## Table of calculated degree of spin polarisation near the Fermi level, maximum atomic spin moment and Fermi velocity for crystals with the Heusler structure

For 13 crystals with the Heusler structure, the degree of spin polarisation near the Fermi level, maximum atomic spin moment and Fermi velocity were calculated with WC. The calculations were performed with SIESTA 5.4.2, and the results are collected in the table. The structures used here were obtained from a previous relaxation with PBEsol.

```
crystal  degree of spin polarisation (%)  max. spin moment of an atom (μB)  mean Fermi velocity (×10⁵ m/s)
VAlCo2                                85                             0.857                             2.4
Co2ReSi                               48                             1.018                             1.6
CrAlCo2                               99                             1.493                             1.3
MnCo2Si                               99                             2.855                             5.1
FeRu2Sn                               62                             3.169                             3.5
MnRh2Ge                               13                             3.613                             3.9
MnInNi2                               34                             3.617                             4.7
MnCu2Sb                               34                             3.667                             4.5
TiMnRh2                               18                             3.675                             3.8
LuMnRh2                               45                             3.701                             3.2
MnPt2Sb                               13                             3.918                             5.7
MnPd2Sb                               12                             3.974                             5.7
MnAg2Sn                               33                             4.153                             7.5
```

The Fermi velocities and maximum atomic spin moments in the table are broadly correlated: crystals with a higher Fermi velocity mostly show a larger maximum atomic spin moment. Counter to this tendency, the maximum atomic spin moment of MnCo2Si (2.855 μB) is smaller than that of LuMnRh2 (3.701 μB), even though the Fermi velocity of MnCo2Si is higher (5.1 ×10⁵ m/s vs 3.2 ×10⁵ m/s). Among the crystals in the table, 9 contain manganese. Their mean Fermi velocity is 4.9 ×10⁵ m/s, while that of the others is 2.2 ×10⁵ m/s.